Summary of bulk modulus, Young's modulus and lattice parameter a for crystals of space group P31m

Below are 10 crystals of space group P31m. Their bulk modulus, Young's modulus and lattice parameter a were calculated using Stillinger-Weber as implemented in LAMMPS.

| crystal | bulk modulus (GPa) | Young's modulus (GPa) | a (Å) |
|---|---|---|---|
| Zn2Cd2TeSe2S | 65 | 82.5 | 7.2339 |
| CdHg5S6 | 67 | 70.8 | 7.1702 |
| Cd3Hg3TeSe2S3 | 57 | 67.1 | 7.3824 |
| Zn3Hg3TeSe5 | 59 | 63.1 | 7.2746 |
| Zn6Te5Se | 60 | 62.4 | 7.3794 |
| Zn3Cd2HgTe3Se3 | 56 | 59.7 | 7.3641 |
| Zn3CdHg2Te3Se3 | 56 | 55.4 | 7.3384 |
| CdHg5Se6 | 52 | 54.6 | 7.4443 |
| Cd5HgTe6 | 43 | 49.5 | 7.9300 |
| CdHg5Te6 | 42 | 40.9 | 7.9156 |

Zn2Cd2TeSe2S has the highest Young's modulus in the table (82.5 GPa), and CdHg5Te6 the lowest Young's modulus (40.9 GPa). On the whole, the Young's modulus is higher where the bulk modulus is higher. Compare Zn6Te5Se and Cd3Hg3TeSe2S3: 60 GPa against 57 GPa for the bulk modulus, but 62.4 GPa against 67.1 GPa for the Young's modulus, so the Young's modulus of Zn6Te5Se is lower despite its higher bulk modulus. The mean Young's modulus is 73.5 GPa for the 3 crystals that contain sulfur and 55.1 GPa for the others. In CdHg5S6 70.8 GPa, CdHg5Se6 54.6 GPa, CdHg5Te6 40.9 GPa, where one element moves down its group, the Young's modulus goes down at every step.